# Log entry: maximum gap near the Fermi level and change in volume per atom of point defects in crystals that contain zinc

Table of maximum gap near the Fermi level and change in volume per atom for 14 point defects in crystals that contain zinc. The calculations were done in VASP with r2SCAN.

```
crystal,crystal structure,defect,max. gap near the Fermi level (eV),change in volume (%)
MgZn3O4,P3m1,"Li-doped, cell of 32 atoms",1.909,-1.02
ZnCdO2,R3m,25% Sn,0.715,0.67
Mg7ZnO8,P2/m,12.5% Cl,0.974,19.20
Zn4Se3S,Cm,8.33% As,1.833,-0.15
MgZn4S5,R3m,20% P,1.382,0.62
ZnTe,I-4m2,"25% Cl, +1.2% biaxial strain in the (001) plane",1.410,-1.46
CdZnS2,P3m1,"Br-doped, cell of 36 atoms",1.797,3.10
MgZn5O6,R3,8.33% Cl,1.527,6.12
ZnO,zinc blende,6.25% H,1.726,0.42
Zn5TeSe2S2,I-4m2,20% Al,1.378,1.98
ZnSnP2,I-42d,"V-doped, cell of 32 atoms",0.288,-1.47
Cs2MgZnF6,Fm-3m,"Sb-doped, cell of 40 atoms",4.869,5.17
ZnCd3Se2S2,Pmm2,25% As,0.874,1.22
BaZn2O3,Immm,25% In,1.401,7.30
```

The maximum gap near the Fermi level of Sb-doped Cs2MgZnF6 is largest in the table at 4.869 eV, while that of V-doped ZnSnP2 is smallest at 0.288 eV. Maximum gap near the Fermi level and change in volume per atom look unrelated in this set, at least as far as we can tell from the table. With maximum gap near the Fermi level values of 1.410 eV and 1.401 eV, ZnTe with 25% Cl and BaZn2O3 with 25% In are almost level, yet their changes in volume per atom differ clearly (-1.46 % against 7.30 %).